Table of longitudinal speed of sound, elastic constant C11, Poisson's ratio and Young's modulus for crystals that contain ruthenium

The longitudinal speed of sound, elastic constant C11, Poisson's ratio and Young's modulus given below were computed for 9 crystals that contain ruthenium at the PET-OMat-S level, with UPET 0.3.1 used for all runs.

| crystal | structure | longitudinal speed of sound (km/s) | C11 (GPa) | Poisson's ratio | Young's modulus (GPa) |
|---|---|---|---|---|---|
| Al2Ru | antifluorite | 5.8 | 176 | 0.375 | 96 |
| LiIn2Ru | Heusler | 4.2 | 112 | 0.320 | 97 |
| Nb8Ru | I4/mmm | 5.2 | 277 | 0.406 | 106 |
| SrCaRu2O6 | Fm-3m | 6.3 | 243 | 0.342 | 147 |
| La2AlRuO6 | R-3 | 6.2 | 276 | 0.344 | 170 |
| NbNiRuSi2 | I-4m2 | 6.1 | 245 | 0.347 | 174 |
| AlRhRu | I4mm | 5.8 | 312 | 0.329 | 213 |
| RuW7 | P-4m2 | 4.9 | 517 | 0.327 | 289 |
| CoRhRu | I4mm | 6.0 | 427 | 0.227 | 354 |

In terms of elastic constant C11, RuW7 comes out on top with 517 GPa, and LiIn2Ru at the bottom with 112 GPa. On the whole, elastic constant C11 increases along with Young's modulus: where the Young's modulus is higher, the elastic constant C11 is usually higher too. An exception is found for NbNiRuSi2 and Nb8Ru: NbNiRuSi2 has the higher Young's modulus of the two (174 GPa against 106 GPa), yet its elastic constant C11 is lower (245 GPa against 277 GPa).